Computed surface energy and mean nearest-neighbour distance of films that contain molybdenum

For 8 films that contain molybdenum I ran SevenNet-0 calculations in SevenNet. The table gives the resulting surface energy and mean nearest-neighbour distance.

| crystal | crystal structure | film | surface energy (J/m²) | mean nearest-neighbour distance (Å) |
|---|---|---|---|---|
| TaW2MoN4(11-20) | P3m1 | 4.3 Å | 1.7 | 2.07 |
| CoMoSi(110) | half-Heusler | 9.8 Å | 1.5 | 2.31 |
| GaMo4S8(001) | F-43m | 9.7 Å | 0.3 | 2.34 |
| CoMo(101) | P4/mmm | 17.0 Å | 2.3 | 2.57 |
| W2MoSi6(001) | Immm | 14.5 Å | 1.9 | 2.58 |
| HfMoSi(001) | Pnma | 16.4 Å | 2.3 | 2.60 |
| W5Mo(010) | Cmmm | 9.0 Å | 3.3 | 2.62 |
| NbMo(100) | Cmmm | 6.4 Å | 2.8 | 2.69 |

The surface energy is highest for W5Mo(010), with 3.3 J/m², and lowest for GaMo4S8(001), with 0.3 J/m². The surface energy and the mean nearest-neighbour distance tend to rise together in this table. One exception: TaW2MoN4(11-20) has a higher surface energy than GaMo4S8(001), 1.7 J/m² against 0.3 J/m², but its mean nearest-neighbour distance is smaller, 2.07 Å against 2.34 Å.